**Computed work function and mean nearest-neighbour distance of selected films with (111) faces that contain gold**

For this report I calculated the work function and mean nearest-neighbour distance of 19 films with (111) faces that contain gold, using PBEsol in Quantum ESPRESSO, and the results are gathered in the table below.

| crystal | crystal structure | film | work function (eV) | mean nearest-neighbour distance (Å) |
|---|---|---|---|---|
| AuPd2(111) | – | 7 Å, Pd at the surface | 5.379 | 2.78 |
| Au3Pd(111) | Cu3Au type | 7.0 Å | 5.369 | 2.83 |
| Au3Pd2(111) | – | 12 Å, Pd at the surface | 5.336 | 2.79 |
| Au2Ru3(111) | – | 11 Å, Au at the surface | 5.308 | 2.63 |
| Au(111) | fcc | 7.1 Å | 5.265 | 2.88 |
| CrAu3(111) | Cu3Au type | 4.7 Å | 5.081 | 2.76 |
| AgAu3(111) | Cu3Au type | 9.4 Å | 5.072 | 2.86 |
| Cu3Au(111) | Cu3Au type | 6.4 Å | 4.988 | 2.57 |
| Ni3Cu2Au3(111) | – | 9 Å, Ni at the surface | 4.957 | 2.52 |
| Ni2Au3(111) | – | 12 Å, Ni at the surface | 4.905 | 2.65 |
| Ni2Au(111) | – | 7 Å, Ni at the surface | 4.880 | 2.59 |
| Ag2Au(111) | – | 7 Å, Ag at the surface | 4.733 | 2.87 |
| Ag2Au3(111) | – | 12 Å, Ag at the surface | 4.701 | 2.86 |
| Li2Au3Pd3(111) | – | 9 Å, Pd at the surface | 4.672 | 2.71 |
| LiAu3(111) | – | 9 Å, Au at the surface | 4.670 | 2.80 |
| Nb9Au2(111) | – | 10 Å, Au at the surface | 4.669 | 2.68 |
| Cu2Au3Hg3(111) | – | 9 Å, Hg at the surface | 4.501 | 2.72 |
| Ti3Au(111) | Cu3Au type | 11.6 Å | 4.368 | 2.81 |
| Mg3Cu2Au3(111) | – | 9 Å, Mg at the surface | 4.165 | 2.73 |

I could not find a clear connection between the work function and the mean nearest-neighbour distance in these results. Of the crystals in the table, Au(111) has the largest mean nearest-neighbour distance (2.88 Å) and Ni3Cu2Au3(111) has the smallest mean nearest-neighbour distance (2.52 Å).